**Change in volume per atom and distance to the site's neighbours for point defects in crystals that contain zinc**

Listed below are 13 point defects in crystals that contain zinc with their change in volume per atom and distance to the site's neighbours. All values were calculated with PET-OMat-S, using UPET.

```
crystal,crystal structure,defect,change in volume (%),mean distance to neighbours (Å)
MgZnGeSnO6,R3,"Al-doped, cell of 40 atoms",-1.927,1.87
MgZn2,P6_3/mmc,25% Li,-1.442,3.06
Cu2ZnSnSe4,I-4,"Mg-doped, cell of 40 atoms",-0.833,2.58
ZnCdHgS3,P3m1,16.7% Ag,-0.603,2.52
ZnAl4CdO8,F-43m,"In-doped, cell of 56 atoms",-0.403,2.03
MgZn5O6,P3m1,"Al-doped, cell of 36 atoms",-0.149,1.82
HfZn2,cubic Laves,"Sc-doped, cell of 24 atoms",0.395,3.10
Zn2SeS,P-4m2,6.25% Mn,0.448,2.46
MgZn2O3,P3m1,8.33% Ga,0.675,1.92
Zn5Te4S,R3m,"Ga-doped, cell of 40 atoms",0.985,2.72
ZnAl2O4,spinel,"Cd-doped, cell of 56 atoms",1.402,2.11
Zn2GaAgSe4,I-42m,"Sn-doped, cell of 32 atoms",2.047,2.65
ZnGa2S4,P-42m,"Cd-doped, cell of 28 atoms",2.197,2.53
```

Knowing the change in volume per atom of a crystal in this table says little about its distance to the site's neighbours. The 4 crystals that contain magnesium have a mean change in volume per atom of −0.711 %. The others average 0.626 %. Of the crystals listed, Cd-doped ZnGa2S4 has the largest change in volume per atom (2.197 %). The smallest belongs to Al-doped MgZnGeSnO6 (−1.927 %).